### Crystals of space group Pc compared by bulk modulus and density

Below are the bulk modulus and density of 18 crystals of space group Pc. All values come from PET-OMat-S calculations run in UPET.

| crystal | bulk modulus (GPa) | density (g/cm³) |
|---|---|---|
| Na2AlGaTe4 | 21 | 3.86 |
| Nb4SbAsN2 | 162 | 7.75 |
| AlGa2InSb4 | 42 | 5.03 |
| CsRbBr8 | 4 | 3.44 |
| Fe3CoB4 | 253 | 7.05 |
| Mg2SiSnN4 | 139 | 4.17 |
| TaNbAsN | 130 | 9.11 |
| Zn2CdHgTe2Se2 | 42 | 5.95 |
| Nb4Bi2SbAs | 122 | 9.46 |
| CoNi2Cu4Ir | 173 | 10.90 |
| La2ZnCu2Sn | 51 | 7.04 |
| Ga4SbAs2P | 57 | 4.94 |
| ZnCd2HgS4 | 55 | 5.20 |
| MgAs3P | 45 | 4.04 |
| Zn3Cd3Te2Se2S2 | 47 | 5.14 |
| GaIn2SbAsP | 47 | 5.07 |
| CoNi2PdPt | 196 | 12.27 |
| HfTiS4 | 95 | 5.24 |

- Of all the crystals listed, CoNi2PdPt has the highest density at 12.27 g/cm³, while CsRbBr8 has the lowest at 3.44 g/cm³.
- Broadly speaking, the crystals whose bulk modulus is higher are also the ones whose density is higher.
- For Mg2SiSnN4 against Zn2CdHgTe2Se2 it works the other way: the higher bulk modulus belongs to Mg2SiSnN4 (139 GPa against 42 GPa), but the density of Mg2SiSnN4 is lower (4.17 g/cm³ against 5.95 g/cm³).
- The mean density is 10.07 g/cm³ for the group of 3 crystals that contain cobalt, against 5.70 g/cm³ outside that group.

Not every crystal here is known to be makeable. Calculations like these cannot show that, and some exist only on paper.